## Table of formation energy, density and volume per atom for crystals that contain indium

The values in the following table are the formation energy, density and volume per atom of 12 crystals that contain indium. I obtained them from PW91 calculations carried out in SIESTA 5.4.2. The mean atomic mass in the table is not a result of the calculations. It follows directly from the formula.

```
crystal      structure  formation energy (eV/atom)  density (g/cm³)  mean atomic mass (u)  volume per atom (Å³)
InCu2         P6_3/mmc                        0.11            8.658                    81                  15.5
GaInAsP            R3m                       -0.27            4.716                    73                  25.6
AlGaInAs3         P3m1                       -0.37            4.650                    73                  26.0
GaIn2Sb3          Imm2                       -0.14            5.313                   111                  34.6
MgGa3InCdO8        R3m                       -1.93            5.737                    42                  12.2
AlGaInP3          P3m1                       -0.42            3.659                    51                  23.0
In3AsPN             Pm                       -0.06            5.389                    77                  23.8
InBP2              R3m                        0.11            4.128                    47                  18.9
YAlIn2N4          Cmmm                       -0.71            6.667                    50                  12.5
ScInN2            P3m1                       -1.00            5.059                    47                  15.4
AlGaIn2N4          I-4                       -0.58            5.836                    48                  13.6
ScAlIn2O6           Cm                       -2.33            5.376                    40                  12.3
```

I compared the 4 crystals that contain phosphorus with the remainder. Their mean formation energy is -0.16 eV/atom, that of the others -0.87 eV/atom. I see a general tendency for the mean atomic mass to be higher in crystals whose formation energy is higher. The tendency does not hold for InBP2 and AlGaInAs3: with 0.11 eV/atom the formation energy of InBP2 is higher than the -0.37 eV/atom of AlGaInAs3, while the mean atomic mass of InBP2, 47 u, is lower than that of AlGaInAs3, 73 u.